**Young's modulus and Poisson's ratio across crystals of two elements**

The table lists Young's modulus and Poisson's ratio for 11 crystals of two elements, calculated with r2SCAN in GPAW.

```
crystal     structure  Young's modulus (GPa)  Poisson's ratio
HgTe           P3_121                     24             0.20
Sr2Si    antifluorite                     49             0.24
Mg3Sb      Cu3Au type                     56             0.30
TaTe4          P4/mcc                     59             0.24
GeSn         wurtzite                     87             0.24
LiH         rock salt                     91             0.07
TiAl           P4/mmm                    193             0.24
RuSb2            Pnnm                    214             0.21
NbAs2            C2/m                    235             0.21
ZnIr        CsCl type                    238             0.32
PdP2             Pa-3                    247             0.23
```

At the top of the Young's modulus range is PdP2 with 247 GPa. At the bottom is HgTe with 24 GPa. The table gives no clear connection between Poisson's ratio and Young's modulus.